### Calculated lattice parameter a and formation energy for crystals of space group Fm-3m

Here we look at 8 crystals of space group Fm-3m. The table shows their lattice parameter a and formation energy. We calculated these values with WC, using Quantum ESPRESSO.

```
crystal    a (Å)  formation energy (eV/atom)
Tl2SnCl6    9.86                     -1.0345
Cs2KAgF6    9.19                     -2.1337
Cs2NaAgF6   8.84                     -2.1305
YAl3        6.78                     -0.1031
Ba6AsPN2   10.70                     -0.7409
Sr2ZrTiO6   8.02                     -3.2843
YAg3        6.80                     -0.2458
K2GaAgF6    8.53                     -2.3813
```

The lattice parameter a does not rise or fall in any clear way with the formation energy. For these crystals, the two seem unrelated. The lattice parameter a is largest for Ba6AsPN2. Its value is 10.70 Å. The lattice parameter a is smallest for YAl3. Its value is 6.78 Å.